## Crystals that contain magnesium: band gap, density and volume per atom

Below are the band gap, density and volume per atom of 9 crystals that contain magnesium. The values come from PBE calculations done in VASP, not from measurement. No calculation was needed for the mean atomic mass, which is given by the formula.

| crystal | band gap (eV) | density (g/cm³) | mean atomic mass (u) | volume per atom (Å³) |
|---|---|---|---|---|
| MgBe4Au3 (R3) | 0.0 | 10.19 | 81 | 13.26 |
| Mg2Zn5SeS6 (R3m) | 1.7 | 3.58 | 46 | 21.45 |
| MgHg5Se3S3 (P3m1) | 0.0 | 6.68 | 113 | 28.19 |
| KMgNbWO6 (F-43m) | 0.0 | 5.75 | 44 | 12.60 |
| MgCuBiBr (P4/mmm) | 0.0 | 6.30 | 94 | 24.82 |
| MgAg2 (P6_3/mmc) | 0.0 | 6.72 | 80 | 19.78 |
| Mg3CdO4 (R-3m) | 2.2 | 4.89 | 31 | 10.59 |
| MgCr2O4 (Cmcm) | 1.5 | 4.78 | 27 | 9.54 |
| Mg2TeS (R-3m) | 0.3 | 3.92 | 52 | 22.08 |

The volume per atom ranges from 9.54 Å³ for MgCr2O4 to 28.19 Å³ for MgHg5Se3S3. The volume per atom and the mean atomic mass broadly follow each other in this table: where one is larger, the other is mostly higher.

Compare Mg2Zn5SeS6 and MgBe4Au3: Mg2Zn5SeS6 has a larger volume per atom, 21.45 Å³ against 13.26 Å³, and still its mean atomic mass of 46 u is lower than the 81 u of MgBe4Au3. If we take only the 3 crystals that contain oxygen, the mean volume per atom is 10.91 Å³, compared with 21.60 Å³ for the remaining ones.

Volumes calculated with PBE are usually slightly larger than measured ones, which makes the densities slightly too low.